Results for crystals of space group P31m: band gap, density, lattice parameter c and mean nearest-neighbour distance

The table lists the band gap, density, lattice parameter c and mean nearest-neighbour distance of 13 crystals of space group P31m, calculated with r2SCAN in GPAW.

| crystal | band gap (eV) | density (g/cm³) | c (Å) | mean nearest-neighbour distance (Å) |
|---|---|---|---|---|
| Ca6Sb3Br2Cl | 1.862 | 3.119 | 7.5681 | 2.96 |
| Ca6P3Br2Cl | 2.322 | 2.456 | 7.4704 | 2.83 |
| Zn6Te5S | 1.643 | 5.525 | 6.9294 | 2.51 |
| GePb6C5 | 0.000 | 9.367 | 6.3220 | 2.33 |
| PtBi2 | 0.000 | 12.698 | 6.3124 | 2.79 |
| Al6As3P2N | 1.311 | 3.283 | 6.2336 | 2.20 |
| Al6As3PN2 | 0.179 | 3.510 | 6.0430 | 2.13 |
| GeSn6C5 | 0.423 | 6.621 | 6.0318 | 2.22 |
| YIn5N6 | 0.811 | 6.481 | 5.7125 | 2.17 |
| AlIn5N6 | 0.612 | 6.511 | 5.5943 | 2.04 |
| TaNb5C3N3 | 0.000 | 9.215 | 5.4809 | 2.20 |
| Si6GeC5 | 1.879 | 3.519 | 5.2902 | 1.94 |
| Al5GaN6 | 4.402 | 3.747 | 5.0337 | 1.90 |

Where the band gap is larger, the density is mostly lower. Zn6Te5S departs from this tendency: its band gap is larger than that of Al6As3PN2 (1.643 eV against 0.179 eV), yet its density is higher (5.525 g/cm³ against 3.510 g/cm³). The comparison of Al5GaN6 with Ca6Sb3Br2Cl gives another counterexample. Although Al5GaN6 has the larger band gap of the two (4.402 eV against 1.862 eV), its density is higher than that of Ca6Sb3Br2Cl, at 3.747 g/cm³ against 3.119 g/cm³.